# Calculated substitution energy, distance to the site's neighbours and change in volume per atom of point defects in crystals that contain titanium

This section reports calculated substitution energy, distance to the site's neighbours and change in volume per atom for 8 point defects in crystals that contain titanium. All values were obtained with PBEsol as implemented in VASP 6.6.1.

| crystal | crystal structure | defect | substitution energy (eV) | mean distance to neighbours (Å) | change in volume (%) |
|---|---|---|---|---|---|
| BaTiO3 | Amm2 | V-doped, cell of 30 atoms | 2.44 | 1.96 | −1.26 |
| LiTi2InO6 | R3 | Sn-doped, cell of 40 atoms | 0.98 | 2.15 | 0.20 |
| ZrTiTaN3 | P3m1 | W-doped, cell of 24 atoms | 1.88 | 2.19 | −0.22 |
| Ti2PbC | P6_3/mmc | Hf-doped, cell of 32 atoms | 0.02 | 2.22 | 1.06 |
| HfTiN2 | P4/mmm | Sc-doped, cell of 32 atoms | −0.82 | 2.22 | 0.82 |
| Ti2CuS4 | spinel | In-doped, cell of 28 atoms | 0.64 | 2.41 | 3.32 |
| Ti5S8 | C2/m | Cl-doped, cell of 26 atoms | 0.10 | 2.56 | 0.58 |
| Ti5Si3C | P6_3/mcm | Zr-doped, cell of 36 atoms | 0.70 | 2.66 | 1.54 |

As a rule, the crystals whose distance to the site's neighbours is larger are also those whose change in volume per atom is larger. The tendency is not without exceptions. The tendency does not hold for Cl-doped Ti5S8 and Hf-doped Ti2PbC: with 2.56 Å the distance to the site's neighbours of Cl-doped Ti5S8 is larger than the 2.22 Å of Hf-doped Ti2PbC, while the change in volume per atom of Cl-doped Ti5S8, 0.58 %, is smaller than that of Hf-doped Ti2PbC, 1.06 %. At the two ends of the range in change in volume per atom are V-doped BaTiO3, with −1.26 %, and In-doped Ti2CuS4, with 3.32 %. Defect energies are stated for neutral defects, with atoms exchanged with the pure elements.